Computed band gaps across crystals that contain aluminium

For 10 crystals that contain aluminium, the band gaps were calculated with PBE using Quantum ESPRESSO, and the table gives the results. Before these calculations, all structures had been relaxed with rev-vdW-DF2. The mean atomic mass is not a calculated result but follows from the formula.

```
crystal    structure  band gap (eV)  mean atomic mass (u)
Al2TlSbC        P4mm            0.0                  78.4
AlBSb2          Pmma            0.0                  70.3
Al2TlAsC        P4mm            0.0                  69.1
AlBAs2          Pmma            0.0                  46.9
CrAlCl2O2       Pmm2            1.1                  30.3
AlBP2           Pmma            0.0                  24.9
AlB3PN3         Imm2            1.2                  16.6
AlBN2           Pmma            2.4                  16.5
Al2B3N5         Fmm2            2.6                  15.6
AlB2N3          Amm2            3.1                  15.1
```

As the band gap increases, the mean atomic mass mostly decreases. Compare CrAlCl2O2 with AlBP2: the band gap is 1.1 eV against 0.0 eV, while the mean atomic mass is 30.3 u against 24.9 u, so CrAlCl2O2 has the higher mean atomic mass despite the larger band gap. A mean band gap of 2.3 eV holds for the 4 crystals that contain nitrogen. The remaining ones average 0.2 eV.